Films with (110) faces that contain chlorine: ionisation energy and band gap

Here we look at 11 films with (110) faces that contain chlorine. For each of them the table gives the ionisation energy and band gap, calculated with PBEsol in VASP.

<table>
<tr><th>crystal</th><th>crystal structure</th><th>film</th><th>ionisation energy (eV)</th><th>band gap (eV)</th></tr>
<tr><td>CsTlICl(110)</td><td>P4mm</td><td>10.3 Å</td><td>4.888</td><td>2.7</td></tr>
<tr><td>NaAgCl2(110)</td><td>P4/mmm</td><td>8.3 Å</td><td>5.045</td><td>1.4</td></tr>
<tr><td>CuCl(110)</td><td>zinc blende</td><td>5.6 Å</td><td>5.344</td><td>1.5</td></tr>
<tr><td>LiCuCl2(110)</td><td>–</td><td>7 Å, Cu at the surface</td><td>5.446</td><td>1.5</td></tr>
<tr><td>CsCl(110)</td><td>rock salt</td><td>9.8 Å</td><td>5.540</td><td>4.3</td></tr>
<tr><td>PbCl2(110)</td><td>fluorite</td><td>12.2 Å</td><td>6.529</td><td>3.2</td></tr>
<tr><td>NaLiCl2(110)</td><td>P4/mmm</td><td>10.7 Å</td><td>6.740</td><td>5.3</td></tr>
<tr><td>K2PtCl6(110)</td><td>Fm-3m</td><td>3.4 Å</td><td>6.756</td><td>2.3</td></tr>
<tr><td>CaBrCl(110)</td><td>P2/m</td><td>14.2 Å</td><td>6.945</td><td>4.5</td></tr>
<tr><td>LiCl(110)</td><td>rock salt</td><td>3.6 Å</td><td>6.985</td><td>5.2</td></tr>
<tr><td>Li3Al3Cl2F10(110)</td><td>–</td><td>9 Å, Cl at the surface</td><td>8.153</td><td>5.3</td></tr>
</table>

If we compare the ionisation energy with the band gap, we see a general tendency for a higher ionisation energy to come with a larger band gap. We should not read too much into this tendency. For K2PtCl6(110) the ionisation energy is 6.756 eV and for CsCl(110) it is 5.540 eV, so K2PtCl6(110) has the higher ionisation energy. Its band gap, however, is smaller, at 2.3 eV against 4.3 eV. If we take the 4 crystals that contain lithium, their mean band gap is 4.3 eV. For the remaining crystals it is 2.8 eV.